**The gap between filled and empty levels, outward shift of the neighbours and defect formation energy of point defects in crystals that contain selenium**

For 15 point defects in crystals that contain selenium we compute the gap between filled and empty levels, outward shift of the neighbours and defect formation energy with rev-vdW-DF2, using VASP, and collect the results in the table below.

| crystal | crystal structure | defect | gap between filled and empty levels (eV) | mean outward shift of neighbours (Å) | defect formation energy (eV) |
|---|---|---|---|---|---|
| W3MoSe3S5 | Pm | S-on-Se antisite (next to 3 W), cell of 24 atoms | 0.93 | -0.02 | -0.624 |
| WMoSe4 | P-6m2 | W-on-Mo antisite, cell of 24 atoms | 0.87 | 0.00 | 0.379 |
| ZnSnSeS | R3m | Se-on-S antisite, cell of 28 atoms | 0.78 | 0.07 | 0.380 |
| W3Se2S4 | Cm | S vacancy (site 3 of 4), cell of 26 atoms | 0.63 | -0.03 | 3.430 |
| ZrSeS | P3m1 | S-on-Se antisite, cell of 27 atoms | 0.53 | -0.02 | -0.501 |
| GaInSe2 | P3m1 | Ga-on-In antisite (site 3 of 3), cell of 36 atoms | 0.27 | -0.15 | -0.245 |
| GeSb2Se4 | – | Se vacancy (site 2 of 4), sheet, cell of 27 atoms | 0.19 | -0.11 | 1.588 |
| SnBiSbSe4 | R3m | Se-on-Sn antisite, cell of 28 atoms | 0.18 | 0.15 | 1.649 |
| Mo4Se5S3 | P3m1 | S vacancy (site 1 of 3), cell of 35 atoms | 0.07 | 0.02 | 3.385 |
| Mo4Te7Se | Pm | Te vacancy (site 6 of 7), cell of 23 atoms | 0.03 | -0.07 | 2.928 |
| W3MoSe8 | P-6m2 | Se-on-W antisite (site 2 of 2), cell of 36 atoms | 0.00 | 0.14 | 4.596 |
| W2SeS3 | P3m1 | Se-on-W antisite (next to 3 S and 3 Se), cell of 24 atoms | 0.00 | 0.08 | 5.713 |
| Sb2TeSe2 | R3m | Sb vacancy (next to 3 Se and 3 Te), cell of 34 atoms | 0.00 | -0.03 | 1.916 |
| Mo2Te2SeS | P3m1 | Se vacancy (site 1 of 2), cell of 35 atoms | 0.00 | 0.05 | 3.259 |
| W3MoTe4Se4 | P3m1 | Se vacancy (site 4 of 4), cell of 35 atoms | 0.00 | -0.04 | 3.575 |

The Se-on-W antisite in W2SeS3 shows the highest defect formation energy in the table (5.713 eV), while the S-on-Se antisite in W3MoSe3S5 shows the lowest (-0.624 eV). As a rule, though not without exception, the crystals with the larger gap between filled and empty levels show the lower defect formation energy. Compare the S vacancy in W3Se2S4 with the Se-on-Sn antisite in SnBiSbSe4. The gap between filled and empty levels of the S vacancy in W3Se2S4 is larger (0.63 eV against 0.18 eV), while its defect formation energy is higher (3.430 eV against 1.649 eV). The S vacancy in Mo4Se5S3 and the Sb vacancy in Sb2TeSe2 form a further exception. The S vacancy in Mo4Se5S3 has the larger gap between filled and empty levels (0.07 eV against 0.00 eV), but its defect formation energy of 3.385 eV is higher than the 1.916 eV of the Sb vacancy in Sb2TeSe2.

Throughout, the defects are neutral, and the pure elements serve as the reference for the atoms that are exchanged.